Elastic constant C13 and formation energy for crystals that contain barium

The following 9 crystals that contain barium are listed with their elastic constant C13 and formation energy, as calculated in the unnamed plane-wave code with r2SCAN.

```
crystal	structure	C13 (GPa)	formation energy (eV/atom)
Ba3ZrSn2O9	P-3m1	94.7	-2.8612
BaNb2O6	P-31m	48.9	-3.1063
BaHgSe2	R-3m	21.4	-1.2596
Ba2TiRuO6	P4/mmm	122.1	-2.7071
Ba3ZrTi2O9	P-3m1	96.8	-3.4691
Ba3ZrPb2O9	P-3m1	88.0	-2.4812
Ba3C	P6_3/mcm	0.3	0.2449
Ba2ZrTiO6	P4/mmm	95.8	-3.4929
Ba3O	P6_3/mcm	8.3	-1.2855
```

As a tendency, formation energy is lower in crystals whose elastic constant C13 is higher. One exception: Ba2TiRuO6, with elastic constant C13 122.1 GPa, has a formation energy of -2.7071 eV/atom, while BaNb2O6, with elastic constant C13 48.9 GPa, has -3.1063 eV/atom. So Ba2TiRuO6 has the higher elastic constant C13 but its formation energy is higher.

Elastic constant C13 ranges from 0.3 GPa for Ba3C to 122.1 GPa for Ba2TiRuO6. The mean elastic constant C13 is 104.9 GPa among the 3 crystals that contain titanium and 43.6 GPa among the others.